# Formation energy, lattice parameter a and density for a set of crystals of space group Pmc2_1 that contain silicon

This table holds calculated formation energy, lattice parameter a and density for 10 crystals of space group Pmc2_1 that contain silicon. The calculations used LDA and were run in GPAW.

```
crystal,formation energy (eV/atom),a (Å),density (g/cm³)
CoNiSiGe,-0.49,3.23,7.6
NiPdSiGe,-0.51,3.41,8.2
Ni2SiGe,-0.48,3.39,7.5
NbPt2Si3,-0.72,3.54,10.6
ZrTiSi2,-0.90,3.67,5.2
VPt2Si3,-0.67,3.45,10.5
NiPtSi2,-0.66,3.42,9.8
PdIrSi2,-0.70,3.46,10.4
PdPtSi2,-0.67,3.54,10.2
Pt2MoSi3,-0.69,3.47,11.0
```

The lattice parameter a ranges from 3.23 Å for CoNiSiGe to 3.67 Å for ZrTiSi2. In most cases, the crystal with the larger lattice parameter a has the lower formation energy. PdPtSi2 and PdIrSi2 go against this tendency. PdPtSi2 has the larger lattice parameter a of the two (3.54 Å against 3.46 Å). Yet its formation energy is higher: −0.67 eV/atom against −0.70 eV/atom. Averaged over the 3 crystals that contain germanium, the lattice parameter a is 3.34 Å. Over the remaining crystals it is 3.51 Å.

LDA tends to underestimate volumes slightly. As a result, densities come out slightly high.